### Maximum atomic spin moment and density of states near the Fermi level of point defects in crystals that contain cobalt

The maximum atomic spin moment and density of states near the Fermi level given here for 9 point defects in crystals that contain cobalt are calculated values, obtained with r2SCAN in VASP. The geometries were taken from an earlier relaxation with PBEsol.

```
crystal   crystal structure                                              defect  max. spin moment of an atom (μB)  DOS within 0.4 eV of the Fermi level (states/eV per atom)
TiNbCo4               F-43m                        Nb vacancy, cell of 23 atoms                              1.47                                                       1.12
Ba2CoWO6              Fm-3m                                             16.7% N                              2.83                                                       0.15
MnAlCo2             Heusler                          Ir-doped, cell of 32 atoms                              2.95                                                       0.66
Fe3Co2Ni             P4/mmm                        Ni vacancy, cell of 23 atoms                              3.05                                                       0.70
Co2Cu                 P-3m1                          Ni-doped, cell of 27 atoms                              1.84                                                       0.66
CaCo2As2             I4/mmm                                              25% Cu                              0.98                                                       0.47
AlCoCu2                P4mm                          Au-doped, cell of 32 atoms                              1.00                                                       0.52
Co2AuSn                Pmmm     12.5% In, +1% biaxial strain in the (100) plane                              1.41                                                       0.86
Al4CoRu                R-3m  Co-on-Al antisite (10-fold site), cell of 24 atoms                              1.77                                                       0.49
```

No clear relation between the density of states near the Fermi level and the maximum atomic spin moment is apparent in this table. With 3.05 μB, the maximum atomic spin moment of the Ni vacancy in Fe3Co2Ni is the largest in the table. That of CaCo2As2 with 25% Cu, 0.98 μB, is the smallest.